The substitution energy, distance to the site's neighbours and change in volume per atom of 6 point defects in crystals that contain beryllium are tabulated below. I obtained them from calculations with MACE-MPA-0, carried out in MACE 0.3.16.

| crystal | crystal structure | defect | substitution energy (eV) | mean distance to neighbours (Å) | change in volume (%) |
|---|---|---|---|---|---|
| CaBe2Ge2 | P4/nmm | Zr-doped, cell of 40 atoms | 0.7 | 3.065 | -1.5 |
| BeAuSb | P6_3mc | Mg-doped, cell of 24 atoms | -0.1 | 2.806 | -0.7 |
| ZnBeTe2 | I-42d | Ga-doped, cell of 32 atoms | 0.5 | 2.695 | -0.6 |
| BeTe | zinc blende | Ge-doped, cell of 54 atoms | 2.6 | 2.431 | -0.4 |
| BeSe | zinc blende | Sb-doped, cell of 54 atoms | 3.2 | 2.392 | 0.9 |
| BeGeP2 | I-42d | Li-doped, cell of 32 atoms | 0.6 | 2.324 | 2.2 |

I find that change in volume per atom and distance to the site's neighbours order the crystals in precisely opposite ways. I find the largest distance to the site's neighbours for Zr-doped CaBe2Ge2, 3.065 Å, and the smallest distance to the site's neighbours for Li-doped BeGeP2, 2.324 Å.

The defects are neutral, and their energies are for atoms exchanged with the pure elements.